Calculations with r2SCAN in VASP were carried out for 8 crystals of space group Cc. The resulting net spin moment per atom and band gap on the k-point mesh are summarized in the table. The geometries used here had been obtained beforehand by relaxation with PBE+U. Gaps under 0.1 eV are given as zero. The column of mean atomic masses is given by the formula of each crystal rather than by the calculations.

| crystal | net moment per atom (μB) | mean atomic mass (u) | gap on the k-point mesh (eV) |
|---|---|---|---|
| CoPt3O4 | 0.356 | 88.5 | 0.00 |
| Cd2Fe2O5 | 0.000 | 46.3 | 1.31 |
| ZnCdFeF6 | 0.446 | 38.6 | 0.00 |
| MgV4NiO8 | 0.000 | 29.6 | 0.43 |
| MnAl2Fe2O7 | 0.000 | 27.7 | 1.23 |
| MgScV3O8 | 0.308 | 26.9 | 0.43 |
| KNa3NiO3 | 0.250 | 26.8 | 0.96 |
| Na4CoO3 | 0.000 | 24.9 | 1.21 |

Across the table, a larger band gap on the k-point mesh mostly coincides with a smaller net spin moment per atom. An exception to this tendency is provided by KNa3NiO3 and MgV4NiO8: KNa3NiO3 has the larger band gap on the k-point mesh of the two (0.96 eV against 0.43 eV), yet its net spin moment per atom (0.250 μB) is larger than that of MgV4NiO8 (0.000 μB).